# Phosphorus-doped crystals: maximum atomic spin moment and maximum gap near the Fermi level

Listed in this table are 11 phosphorus-doped crystals, together with their maximum atomic spin moment and maximum gap near the Fermi level. All values were calculated with PBEsol using VASP.

```
crystal	crystal structure	defect	max. spin moment of an atom (μB)	max. gap near the Fermi level (eV)
Cr2O3	R-3c	P-doped, cell of 40 atoms	2.587	0.4
C	–	P-doped, sheet, cell of 32 atoms	0.075	0.4
KSrCO3F	P-6m2	P-doped, cell of 42 atoms	0.340	2.3
Rb3NbO8	I-42m	P-doped, cell of 24 atoms	0.299	0.9
K2S	antifluorite	P-doped, cell of 24 atoms	0.316	1.5
AlGaO3	R32	P-doped, cell of 40 atoms	0.322	1.3
Ga2CdS4	I-4	P-doped, cell of 35 atoms	0.325	1.2
Ba3HfTi2O9	Cmm2	P-doped, cell of 30 atoms	0.313	1.2
Y2TaNbO8	C2	P-doped, cell of 24 atoms	0.299	0.9
HfTiO4	P2_1/m	P-doped, cell of 48 atoms	0.162	1.4
LiCrO2	R-3m	P-doped, cell of 28 atoms	2.791	0.2
```

The maximum gap near the Fermi level ranges from 0.2 eV for P-doped LiCrO2 to 2.3 eV for P-doped KSrCO3F. For the crystals listed, knowledge of the maximum atomic spin moment gives little indication of the maximum gap near the Fermi level.